With PET-OMAD-S in UPET, the maximum shift of a host atom, defect formation energy and outward shift of the neighbours were calculated for 11 silicon vacancies. The results are listed in the table.

| crystal | crystal structure | defect | max. shift of a host atom (Å) | defect formation energy (eV) | mean outward shift of neighbours (Å) |
|---|---|---|---|---|---|
| Si3As4 | P-43m | Si vacancy, cell of 27 atoms | 0.81 | 0.927 | −0.634 |
| Si3Ge2Sn | Imm2 | Si vacancy (site 3 of 3), cell of 29 atoms | 1.75 | 0.956 | −0.462 |
| Si7Ge4Sn | Cm | Si vacancy (site 6 of 7), cell of 23 atoms | 1.66 | 1.592 | −0.420 |
| SiGe2 | I4_1/amd | Si vacancy, cell of 29 atoms | 0.40 | 2.351 | −0.395 |
| LiRh2Si2 | P4/mbm | Si vacancy, cell of 29 atoms | 0.46 | 1.504 | −0.081 |
| WMo2Si6 | C222 | Si vacancy (next to 2 Mo, 5 Si and 3 W), cell of 35 atoms | 0.16 | 1.037 | −0.045 |
| RuSi | P2_13 | Si vacancy, cell of 31 atoms | 0.10 | 3.183 | −0.040 |
| HfTiSi4 | Amm2 | Si vacancy (site 1 of 4), cell of 29 atoms | 0.20 | 1.021 | −0.025 |
| NbAlSiC | R3m | Si vacancy, cell of 27 atoms | 0.12 | 1.750 | −0.021 |
| W3MoSi8 | Immm | Si vacancy (site 3 of 3), cell of 35 atoms | 0.14 | 2.161 | −0.018 |
| W2Mo2Si7Ge | Pm | Si vacancy (site 7 of 7), cell of 23 atoms | 0.13 | 2.427 | −0.010 |

At the top of the range in maximum shift of a host atom stands the Si vacancy in Si3Ge2Sn, with 1.75 Å. At the bottom stands the Si vacancy in RuSi, with 0.10 Å. When the crystals are compared, a larger outward shift of the neighbours is usually matched by a smaller maximum shift of a host atom. One exception is the Si vacancy in W3MoSi8 compared with the Si vacancy in RuSi: the Si vacancy in W3MoSi8 has the larger outward shift of the neighbours of the two (−0.018 Å against −0.040 Å), yet its maximum shift of a host atom is larger (0.14 Å against 0.10 Å).